# Computed maximum gap near the Fermi level and substitution energy of point defects in crystals that contain tellurium

The table lists maximum gap near the Fermi level and substitution energy for 9 point defects in crystals that contain tellurium. All values were calculated with rev-vdW-DF2 in Quantum ESPRESSO.

```
crystal      crystal structure                                                                defect  max. gap near the Fermi level (eV)  substitution energy (eV)
GeBi2Sb2Te7              P-3m1                                             I-doped, cell of 36 atoms                               0.225                      -0.1
GeSb2Te4                   R3m                                            Ag-doped, cell of 28 atoms                               0.245                       0.4
WMoTe2Se2                P-6m2                                            Cl-doped, cell of 24 atoms                               0.317                       0.6
WMoTe4                   P-6m2  Ta-doped, −1.6% biaxial strain in the (0001) plane, cell of 24 atoms                               0.330                      -0.7
SnPbTe2                   Amm2                                            Al-doped, cell of 24 atoms                               0.339                       0.4
GeSb2Te2S2                 R3m                                            Pb-doped, cell of 28 atoms                               0.363                      -0.4
MoTeSe                   P-6m2                                            Cl-doped, cell of 24 atoms                               0.431                       0.6
WMoTe3Se                  P3m1                                             S-doped, cell of 24 atoms                               0.486                      -0.4
GeBi2Te4                  R-3m                                             I-doped, cell of 28 atoms                               0.581                       0.0
```

The substitution energy and the maximum gap near the Fermi level of these crystals vary independently, as far as the table shows. The 3 crystals that contain antimony have a mean maximum gap near the Fermi level of 0.278 eV, the others one of 0.414 eV. These are neutral defects, and their energies take the pure elements as the source and sink of atoms.